## The density and volume per atom of crystals of space group R3

In the table below are the density and volume per atom of 10 crystals of space group R3. These values were not taken from elsewhere but calculated by us with PET-OMAD-S in UPET. Unlike the other columns, the mean atomic mass was not calculated but taken from the formula of each crystal.

| crystal | mean atomic mass (u) | density (g/cm³) | volume per atom (Å³) |
|---|---|---|---|
| Na2TiMoO6 | 28.58 | 4.2 | 11.294 |
| ZnCdSi2O6 | 33.00 | 5.6 | 9.789 |
| Si7Sn | 39.41 | 3.4 | 19.147 |
| LiTi2BiO6 | 40.76 | 6.0 | 11.298 |
| Ga3InO6 | 42.00 | 6.7 | 10.422 |
| Ga2InN3 | 49.38 | 6.5 | 12.704 |
| MgHf2ZnO6 | 54.27 | 7.9 | 11.373 |
| Co3NiGe4 | 65.75 | 9.1 | 12.012 |
| AlGaIn2Se6 | 80.02 | 5.8 | 23.087 |
| Pd4TeSe7 | 92.17 | 7.7 | 19.944 |

The highest density in the table belongs to Co3NiGe4 (9.1 g/cm³), and the lowest to Si7Sn (3.4 g/cm³). Looking across the table, the mean atomic mass and the density mostly move together, so that a higher mean atomic mass usually comes with a higher density.

The comparison between AlGaIn2Se6 and Ga3InO6 runs the other way. Although the mean atomic mass of AlGaIn2Se6 is higher, at 80.02 u against 42.00 u, its density is lower, at 5.8 g/cm³ against 6.7 g/cm³. Density is the mean atomic mass divided by the volume per atom, so AlGaIn2Se6 can have heavier atoms than Ga3InO6 and still be less dense if they occupy enough space. This is the case here, with a volume per atom of 23.087 Å³ for AlGaIn2Se6 compared with 10.422 Å³ for Ga3InO6.